**Oxygen vacancies in crystals that contain oxygen: outward shift of the neighbours, defect formation energy, maximum gap near the Fermi level and maximum shift of a host atom**

Here are the outward shift of the neighbours, defect formation energy, maximum gap near the Fermi level and maximum shift of a host atom for 11 oxygen vacancies in crystals that contain oxygen. All values were calculated with r2SCAN, using the unnamed code.

| crystal | crystal structure | defect | mean outward shift of neighbours (Å) | defect formation energy (eV) | max. gap near the Fermi level (eV) | max. shift of a host atom (Å) |
|---|---|---|---|---|---|---|
| SiO2 | P6_322 | O vacancy (site 1 of 2), cell of 35 atoms | -0.310 | 0.939 | 5.8 | 0.63 |
| Si2GeO6 | C2 | O vacancy (site 2 of 3), cell of 35 atoms | -0.281 | 4.413 | 5.4 | 0.42 |
| Zn3CdO4 | P3m1 | O vacancy (site 3 of 8), cell of 47 atoms | -0.184 | 4.241 | 0.5 | 0.34 |
| MgZnO2 | Cm | O vacancy (site 3 of 8), cell of 31 atoms | -0.070 | 5.219 | 2.0 | 0.25 |
| SiGeSn2O8 | Cmm2 | O vacancy (site 3 of 4), cell of 23 atoms | -0.056 | 4.197 | 1.9 | 0.33 |
| Mg2ZnO3 | P2/m | O vacancy (site 4 of 4), cell of 47 atoms | -0.035 | 6.201 | 2.5 | 0.25 |
| Os3Sn15O14 | Cm | O vacancy (site 6 of 10), cell of 31 atoms | -0.029 | 3.810 | 1.7 | 0.33 |
| TaAlO4 | Pbcn | O vacancy (next to 1 Al and 2 Ta), cell of 47 atoms | -0.008 | 6.984 | 2.4 | 0.08 |
| HfO2 | Pca2_1 | O vacancy (3-fold site), cell of 23 atoms | -0.004 | 6.862 | 2.8 | 0.07 |
| Zr2HfTiO8 | C222 | O vacancy (next to 1 Hf, 1 Ti and 1 Zr), cell of 35 atoms | 0.023 | 6.296 | 3.0 | 0.10 |
| MoO3 | Pnna | O vacancy (next to 2 Mo), cell of 31 atoms | 0.065 | 1.441 | 1.9 | 0.23 |

The defect formation energy does not follow the maximum gap near the Fermi level in any obvious pattern here. The smallest maximum gap near the Fermi level belongs to the O vacancy in Zn3CdO4, at 0.5 eV. The largest belongs to the O vacancy in SiO2, at 5.8 eV. The defects are neutral, and their energies are for atoms exchanged with the pure elements.